Calculated band gaps of crystals of space group Cm that contain oxygen

For 13 crystals of space group Cm that contain oxygen, the band gaps were calculated with PBE in the unnamed plane-wave code, and the results are collected in the following table. The mean atomic mass given in the table is not a result of the calculations but follows directly from the formula. The band gaps obtained with PBE usually fall below the measured values.

| crystal | band gap (eV) | mean atomic mass (u) |
|---|---|---|
| MgO | 2.92 | 20.15 |
| ZnBe2SO3 | 2.52 | 23.35 |
| BaTiO3 | 2.52 | 46.64 |
| Ga2O3 | 1.95 | 37.49 |
| SrTiO3 | 1.93 | 36.70 |
| TaBi3O7 | 1.91 | 83.63 |
| SnO2 | 0.66 | 50.24 |
| HfIn4SiO6 | 0.57 | 63.49 |
| PbO | 0.19 | 111.60 |
| B3O2 | 0.00 | 12.89 |
| RuWO4 | 0.00 | 58.15 |
| NaAl2O3 | 0.00 | 20.83 |
| InGe3O3 | 0.00 | 54.39 |

The crystals SrTiO3 and TaBi3O7 have nearly the same band gap (1.93 eV and 1.91 eV), yet their mean atomic masses differ clearly (36.70 u and 83.63 u). No clear relation between the band gap and the mean atomic mass can be discerned in this table.